Table of mean nearest-neighbour distance and surface energy for films with (010) faces

This table collects calculated mean nearest-neighbour distance and surface energy for 13 films with (010) faces, obtained with PET-MAD-S 1.6 in UPET.

```
crystal           crystal structure    film  mean nearest-neighbour distance (Å)  surface energy (J/m²)
TaAl2Pt(010)                 Pmc2_1  17.0 Å                                2.665                  2.404
ZrTiO4(010)                P2_12_12  10.3 Å                                1.896                  1.280
ZrPtSi2(010)                 Pmn2_1  11.5 Å                                2.543                  1.767
SiSn2Pb(010)                 P2_1/m   8.9 Å                                2.646                  0.708
HfTiSi2(010)                 P2_1/m   3.7 Å                                2.513                  1.962
RuWP2(010)                   Pmn2_1   5.8 Å                                2.398                  2.383
WMo3Si8(010)                   Immm   7.8 Å                                2.523                  2.092
AlGaIn2As3P(010)                 Cm  10.3 Å                                2.448                  0.685
AlIn2Sb3(010)                  Imm2   6.8 Å                                2.739                  0.503
MgZn3SeS3(010)                   Cm   7.8 Å                                2.310                  0.469
Ta2W2Mo(010)                   Fmm2   9.1 Å                                2.710                  2.994
TaNb3AsP3(010)                   Cm   6.7 Å                                2.464                  2.610
TaNbP4(010)                      Cm   9.7 Å                                2.406                  2.023
```

No clear tendency links the surface energy of these crystals to their mean nearest-neighbour distance. Averaged over the 4 crystals that contain tantalum, the surface energy is 2.508 J/m², compared with 1.317 J/m² for the rest.